### Calculated mean nearest-neighbour distance and density for crystals of three elements

Below are the calculated mean nearest-neighbour distance and density of 17 crystals of three elements. The calculations used PBEsol as implemented in VASP 6.6.1. The mean atomic mass depends only on the formula of a crystal and is therefore not part of the calculated results.

| crystal | mean nearest-neighbour distance (Å) | mean atomic mass (u) | density (g/cm³) |
|---|---|---|---|
| LiVO3 (C2/c) | 1.743 | 21.2 | 2.292 |
| Sc2C3N6 (C2/m) | 1.399 | 19.1 | 2.952 |
| Na2NiO2 (Cmc2_1) | 2.049 | 27.3 | 3.872 |
| MgSnS2 (P4/mmm) | 2.750 | 51.8 | 4.116 |
| Al5Ga3As8 (Cm) | 2.456 | 59.0 | 4.286 |
| InBiH6 (P4/mmm) | 1.955 | 41.2 | 4.288 |
| Ti3NbSi8 (C222) | 2.527 | 38.4 | 4.579 |
| B3AsN2 (P3m1) | 1.632 | 22.6 | 4.584 |
| Ba2SeS (R-3m) | 3.202 | 96.4 | 4.797 |
| Zn4Te3Se (Pm-3m) | 2.788 | 90.4 | 6.926 |
| MnAlCo2 (I4/mmm) | 2.454 | 49.9 | 7.473 |
| CoCuSn2 (P-6m2) | 2.531 | 90.0 | 8.647 |
| VW3O8 (Cmmm) | 1.954 | 60.9 | 9.422 |
| MnNi2Pd (Pmmm) | 2.504 | 69.7 | 9.729 |
| HfPbO3 (P4mm) | 2.134 | 86.7 | 10.280 |
| Fe7Pd6Pt (P4/mmm) | 2.645 | 87.5 | 10.985 |
| Ta2NbN3 (Pmm2) | 2.072 | 82.8 | 12.225 |

Of all the entries, Ba2SeS reaches the largest mean nearest-neighbour distance and Sc2C3N6 the smallest, with 3.202 Å and 1.399 Å respectively. In most pairs of crystals, the one with the higher mean atomic mass also has the larger mean nearest-neighbour distance. The tendency does not hold for VW3O8 and Ti3NbSi8. Although the mean atomic mass of VW3O8 is higher (60.9 u compared with 38.4 u), its mean nearest-neighbour distance of 1.954 Å is smaller than the 2.527 Å of Ti3NbSi8.